### Calculated gap between filled and empty levels and defect formation energy of point defects in crystals that contain sulfur

Here the gap between filled and empty levels and defect formation energy of 18 point defects in crystals that contain sulfur are shown. Each value was calculated in GPAW, with PBEsol as the method.

```
crystal     crystal structure                                                                              defect  gap between filled and empty levels (eV)  defect formation energy (eV)
HfS2                        –                                                 Hf vacancy, sheet, cell of 35 atoms                                      0.06                         6.630
ZrPbS2F2                    –                                          Pb-on-Zr antisite, sheet, cell of 24 atoms                                      0.00                         5.890
HfNbS4                      –                                                 Hf vacancy, sheet, cell of 35 atoms                                      0.00                         5.594
MgS                 rock salt                                                    H interstitial, cell of 33 atoms                                      0.00                         2.797
NaS                  P6_3/mmc  Na vacancy (site 2 of 2), +1% biaxial strain in the (0001) plane, cell of 31 atoms                                      0.00                         2.316
AgSbS2                   C2/c                          Ag-on-S antisite (next to 2 Ag and 1 Sb), cell of 32 atoms                                      0.00                         2.176
ZnS                    P6_3mc                                           S vacancy (site 3 of 3), cell of 35 atoms                                      2.02                         2.095
Pd3Pb2S2                 R-3m                                   Pd-on-Pb antisite (6-fold site), cell of 28 atoms                                      0.00                         1.705
Zn3CdSe2S2                 Cm        Se interstitial, +2.4% biaxial strain in the (11-20) plane, cell of 33 atoms                                      0.90                         1.702
GeSnSeS                   R3m                                                 Se-on-Sn antisite, cell of 28 atoms                                      0.00                         1.612
LiSbS2               I4_1/amd                                                        Sb vacancy, cell of 31 atoms                                      0.00                         1.426
NbCu3S4                 P-43m                                                        Cu vacancy, cell of 31 atoms                                      0.00                         1.242
Cs4Au6S5                 P31m                                                        Au vacancy, cell of 29 atoms                                      0.06                         1.165
LiHS                     Ama2                                                   Li interstitial, cell of 49 atoms                                      0.00                         0.757
Hf2Te3S3                    –                             Te-on-S antisite (site 1 of 3), sheet, cell of 32 atoms                                      0.00                         0.535
SeS                        C2                                    S-on-Se antisite (site 1 of 2), cell of 24 atoms                                      0.90                         0.080
ZrSnS4                   Imma                                                    H interstitial, cell of 25 atoms                                      0.00                        -0.122
TiSeS                       –                                           S-on-Se antisite, sheet, cell of 36 atoms                                      0.00                        -0.322
```

If the gap between filled and empty levels and the defect formation energy of the crystals are compared, no clear pattern is found.

Only neutral defects are treated, and each energy is given relative to the pure elements with which atoms are exchanged.